### Data on formation energy, density of states near the Fermi level and mean nearest-neighbour distance for crystals that contain chromium

Calculations with AM05 in SIESTA supplied the formation energy, density of states near the Fermi level and mean nearest-neighbour distance shown here for 8 crystals that contain chromium.

| crystal | formation energy (eV/atom) | DOS within 0.2 eV of the Fermi level (states/eV per atom) | mean nearest-neighbour distance (Å) |
|---|---|---|---|
| NbCrP8 (C2) | -0.367 | 0.27 | 2.24 |
| TaCrP8 (C2) | -0.350 | 0.25 | 2.24 |
| VCrP8 (C2) | -0.394 | 0.30 | 2.23 |
| CrInCN (P4/mmm) | 0.756 | 0.57 | 2.23 |
| MnCrP8 (C2) | -0.361 | 0.32 | 2.22 |
| Ta2NbV2CrC4 (Pm) | -0.486 | 0.57 | 2.06 |
| CrMoN2 (P-3m1) | -0.755 | 0.64 | 2.05 |
| TiCr3N2 (Imm2) | -0.797 | 0.62 | 1.95 |

Sorting by mean nearest-neighbour distance shows a tendency: the larger the mean nearest-neighbour distance, the lower the density of states near the Fermi level, with some departures. Consider CrInCN and MnCrP8. Although the mean nearest-neighbour distance of CrInCN is larger (2.23 Å against 2.22 Å), its density of states near the Fermi level is higher: 0.57 states/eV per atom against 0.32 states/eV per atom.

Among all entries, CrMoN2 shows the highest density of states near the Fermi level (0.64 states/eV per atom) and TaCrP8 the lowest (0.25 states/eV per atom). For VCrP8 0.30 states/eV per atom, NbCrP8 0.27 states/eV per atom, TaCrP8 0.25 states/eV per atom, where one element moves down its group, the density of states near the Fermi level goes down at every step.